### Computed formation energy and volume per atom, crystals that contain lanthanum

This table holds formation energy and volume per atom of 9 crystals that contain lanthanum, all worked out by calculation in MACE with MACE-MPA-0.

| crystal | formation energy (eV/atom) | volume per atom (Å³) |
|---|---|---|
| LaLuYScO6 (R3) | -3.6322 | 16.0 |
| LaYTa2O8 (C2) | -3.4218 | 13.3 |
| LaGaO3 (Imma) | -2.8393 | 12.1 |
| LaCl3 (P6_3/m) | -2.5656 | 27.4 |
| NaLaSn2O6 (Fm-3m) | -2.1579 | 13.5 |
| Rb2La2Sb2O (Imm2) | -1.2464 | 32.3 |
| LaAl3Au (I4mm) | -0.6640 | 21.0 |
| LiLa5Si4 (Amm2) | -0.5300 | 27.9 |
| La2In (P6_3/mmc) | -0.3779 | 32.5 |

The volume per atom and the formation energy broadly rise together in this table. LaLuYScO6 goes against this. Its volume per atom is larger than that of LaGaO3 (16.0 Å³ against 12.1 Å³), yet its formation energy is lower (-3.6322 eV/atom against -2.8393 eV/atom).

Mean formation energy: -2.6595 eV/atom for the 5 crystals that contain oxygen, -1.0344 eV/atom for the rest. For LaCl3 and LiLa5Si4 the volume per atom is nearly equal, 27.4 Å³ against 27.9 Å³, whilst the formation energy is -2.5656 eV/atom against -0.5300 eV/atom.